Each row is one of 7 crystals that contain hydrogen, with its calculated mean nearest-neighbour distance, effective hole mass, effective electron mass and band gap. The method was PBE, and the program was the unnamed code. PBE band gaps usually fall short of measured ones.

```
crystal,mean nearest-neighbour distance (Å),hole mass (mₑ),electron mass (mₑ),band gap (eV)
K2Na2H4SeS3 (Cm),1.881,0.978,0.36,2.764
KNaH2Se2 (Pm),1.983,0.782,0.32,2.281
LiV2HO6 (R3),1.653,2.475,2.32,2.196
SnP2H5CI3 (Amm2),1.853,0.846,0.36,1.081
Ba2H3S6N (P-62m),1.789,4.029,0.76,0.620
FeHO2 (Pnma),1.434,1.427,2.51,0.475
BiHS (P4/nmm),2.596,0.491,0.17,0.434
```

Effective electron mass and mean nearest-neighbour distance run in opposite directions, as a rule. A larger effective electron mass mostly comes with a smaller mean nearest-neighbour distance. No crystal in the table exceeds FeHO2 in effective electron mass, at 2.51 mₑ. None falls below BiHS, at 0.17 mₑ.